We start from a table of 15 crystals of space group Pm. The columns give the Poisson's ratio, transverse speed of sound and formation energy, which were obtained from PET-OMat-S calculations run in UPET.

| crystal | Poisson's ratio | transverse speed of sound (km/s) | formation energy (eV/atom) |
|---|---|---|---|
| Mn5Ni4Pt3 | 0.258 | 2.506 | -0.167 |
| PdPtGe | 0.399 | 1.651 | -0.468 |
| AlIn5P6 | 0.274 | 2.778 | -0.289 |
| Al3Ga5C6 | 0.221 | 4.459 | 0.279 |
| NiCu2Ag2PdSn2 | 0.389 | 1.640 | -0.060 |
| Hf3VB4 | 0.184 | 3.820 | -0.702 |
| CaY2Te3Se | 0.233 | 2.146 | -1.598 |
| Ti2Al2Cu3Ag | 0.345 | 2.536 | -0.147 |
| Zr3Hf4IrSi8 | 0.288 | 2.921 | -0.756 |
| V3Bi3N8 | 0.326 | 1.822 | -0.021 |
| CeYZn2Cu2P4 | 0.297 | 2.667 | -0.774 |
| CoRh | 0.217 | 3.185 | 0.067 |
| Ni2PtIrSi2Ge2 | 0.314 | 2.573 | -0.422 |
| Al2NiCu4Ag | 0.358 | 2.342 | -0.169 |
| CoAgPdSn | 0.392 | 1.577 | -0.022 |

The highest formation energy in the table belongs to Al3Ga5C6 (0.279 eV/atom). The lowest belongs to CaY2Te3Se (-1.598 eV/atom). Plotting formation energy against Poisson's ratio for this table would show a scatter without a clear trend.